# Computed minimum direct gap and effective electron mass of crystals that contain oxygen

We calculated the minimum direct gap and effective electron mass of 11 crystals that contain oxygen. The method was SCAN, and the program was GPAW 26.7.0. The results are in the table. The geometries came from an earlier relaxation with PBE. No calculation was needed for the mean atomic mass. The formula fixed it.

| crystal | structure | minimum direct gap (eV) | electron mass (mₑ) | mean atomic mass (u) |
|---|---|---|---|---|
| BiFeO3 | R3c | 2.013 | 4.833 | 62.6 |
| CrRuO3 | R3c | 0.705 | 1.782 | 40.2 |
| Ba2ZrTiO6 | Fm-3m | 2.735 | 0.669 | 51.0 |
| ZrSiO4 | F-43m | 5.381 | 0.664 | 30.6 |
| SnSiO4 | P6_3mc | 3.474 | 0.487 | 35.1 |
| YScAlInO6 | R3 | 4.418 | 0.464 | 37.2 |
| ScAl2GaO6 | R3 | 4.813 | 0.446 | 26.5 |
| Sc2GaInO6 | R3 | 3.592 | 0.425 | 37.0 |
| KAs4IO6 | P6/mmm | 3.245 | 0.371 | 46.8 |
| HfSnO4 | Cmmm | 2.737 | 0.338 | 60.2 |
| Mg2GeSnO6 | R3 | 2.962 | 0.326 | 33.6 |

A higher mean atomic mass generally went with a smaller minimum direct gap. This was a tendency, not a strict rule. Compare YScAlInO6 with Mg2GeSnO6. The mean atomic mass of YScAlInO6 was 37.2 u, that of Mg2GeSnO6 was 33.6 u. The minimum direct gap came to 4.418 eV and 2.962 eV. So the minimum direct gap of YScAlInO6 was larger, against the tendency.

HfSnO4 and CrRuO3 also broke the trend. The mean atomic mass of HfSnO4 was 60.2 u, and that of CrRuO3 was 40.2 u. So HfSnO4 had the higher mean atomic mass. Even so, its minimum direct gap of 2.737 eV was larger than the 0.705 eV of CrRuO3. The mean minimum direct gap was 4.274 eV for the 3 crystals that contain scandium. It was 2.906 eV for all other crystals. ZrSiO4 had the largest minimum direct gap in the table, 5.381 eV. CrRuO3 had the smallest, 0.705 eV.